The effective electron mass and band gap given here for 16 crystals of space group Pm are computed values. They come from GLLB-SC calculations carried out with GPAW. All calculations start from structures that PBE had already relaxed. The mean atomic mass is given for reference. It is obtained from the formula, not from the calculations.

```
crystal,electron mass (mₑ),band gap (eV),mean atomic mass (u)
ScGa2BAs4,0.082,0.550,62
Ge3SnTe2Se2,0.228,0.619,94
MgHg3SeS3,0.081,0.716,100
Cd4Te2SeS,0.091,0.943,102
Zn3Be2Te3SeS,0.183,1.204,71
Zn7HgSe8,0.097,1.405,81
Ga8As3P5,0.175,1.571,59
MgZnCd2Te3Se,0.125,1.786,97
HfSiGeSn3N8,0.255,2.259,53
Zn7HgS8,0.190,2.590,57
TaNb2AsO10,1.227,3.157,43
HfSi2Ge2SnN8,0.327,3.205,44
Mg4Te2SeS,0.265,3.429,58
Al3InN4,0.272,3.457,31
Ga3AlN4,0.218,3.623,37
Zr3Si3N8,0.750,3.774,34
```

Of all crystals listed, TaNb2AsO10 has the largest effective electron mass (1.227 mₑ). MgHg3SeS3 has the smallest effective electron mass (0.081 mₑ). Crystals with a higher mean atomic mass tend to have a smaller effective electron mass. The trend is not strict. The trend does not hold for Ge3SnTe2Se2 and Ga8As3P5. Ge3SnTe2Se2 has a higher mean atomic mass than Ga8As3P5 (94 u and 59 u). Its effective electron mass of 0.228 mₑ is still larger than the 0.175 mₑ of Ga8As3P5. MgZnCd2Te3Se and ScGa2BAs4 form another exception. The mean atomic mass of MgZnCd2Te3Se (97 u) is higher than that of ScGa2BAs4 (62 u). The effective electron mass of MgZnCd2Te3Se (0.125 mₑ) is, however, larger than that of ScGa2BAs4 (0.082 mₑ).